**Computed values of density, maximum zone-centre phonon frequency without LO shift, lattice thermal conductivity at 300 K and Poisson's ratio across crystals that contain gallium**

For 7 crystals that contain gallium, the density, maximum zone-centre phonon frequency without LO shift, lattice thermal conductivity at 300 K and Poisson's ratio were calculated with r2SCAN using the unnamed plane-wave code. The results are collected in the following table.

| crystal | density (g/cm³) | max. phonon at Γ, no LO shift (cm⁻¹) | lattice thermal conductivity at 300 K (W/(m K)) | Poisson's ratio |
|---|---|---|---|---|
| Ga2O3 (R-3c) | 6.457 | 700 | 15.12 | 0.307 |
| GaN (wurtzite) | 6.114 | 697 | 232.13 | 0.257 |
| GaInO3 (R32) | 6.929 | 647 | 9.01 | 0.323 |
| Al2GaSbAs2 (P3m1) | 4.379 | 371 | 29.59 | 0.247 |
| Ga2Ru (Fddd) | 9.512 | 292 | 7.81 | 0.264 |
| GaAs (wurtzite) | 5.279 | 266 | 38.67 | 0.231 |
| GaAgTe2 (I-42d) | 5.853 | 201 | 1.97 | 0.329 |

- There is a general tendency for the lattice thermal conductivity at 300 K to be lower in crystals with a higher Poisson's ratio.
- Not every pair follows the trend, however. Ga2O3 has a higher Poisson's ratio than Ga2Ru, with 0.307 compared with 0.264, but its lattice thermal conductivity at 300 K of 15.12 W/(m K) is higher than the 7.81 W/(m K) of Ga2Ru.
- Of the crystals in the table, GaAgTe2 has the highest Poisson's ratio at 0.329, and GaAs the lowest at 0.231.